Below are 11 aluminium vacancies with their density of states near the Fermi level and maximum shift of a host atom. All values were calculated with PBEsol using GPAW 26.7.0.

| crystal | crystal structure | defect | DOS within 0.4 eV of the Fermi level (states/eV per atom) | max. shift of a host atom (Å) |
|---|---|---|---|---|
| Nb6AlIn | Pm-3 | Al vacancy, cell of 31 atoms | 1.25 | 0.04 |
| Al3Ag | Cmmm | Al vacancy (next to 2 Ag and 10 Al), cell of 31 atoms | 0.37 | 0.05 |
| Al11Ga | Amm2 | Al vacancy (site 7 of 8), cell of 35 atoms | 0.38 | 0.05 |
| HfAl3 | I4/mmm | Al vacancy (site 2 of 3), cell of 31 atoms | 0.31 | 0.07 |
| Ti3AlC | Pm-3m | Al vacancy, cell of 34 atoms | 0.72 | 0.07 |
| TiTaAl6 | P-6m2 | Al vacancy (site 2 of 2), cell of 23 atoms | 0.54 | 0.08 |
| Al4Ga | C2/m | Al vacancy (next to 9 Al and 3 Ga), cell of 34 atoms | 0.40 | 0.12 |
| Nb3Al5 | Pmmm | Al vacancy (site 2 of 4), cell of 31 atoms | 0.50 | 0.13 |
| Al8Cu3Ru | C222 | Al vacancy (next to 11 Al and 4 Cu), cell of 35 atoms | 0.39 | 0.13 |
| TaNbAl6 | C2/m | Al vacancy (next to 8 Al, 3 Nb and 1 Ta), cell of 23 atoms | 0.39 | 0.14 |
| Al5Co2 | P6_3/mmc | Al vacancy (next to 6 Al and 6 Co), cell of 27 atoms | 0.43 | 0.19 |

No clear link between density of states near the Fermi level and maximum shift of a host atom appears here. The highest density of states near the Fermi level in the table belongs to the Al vacancy in Nb6AlIn (1.25 states/eV per atom), the lowest to the Al vacancy in HfAl3 (0.31 states/eV per atom). Averaged over the 3 crystals that contain niobium, the density of states near the Fermi level is 0.71 states/eV per atom. For the remaining crystals it is 0.44 states/eV per atom.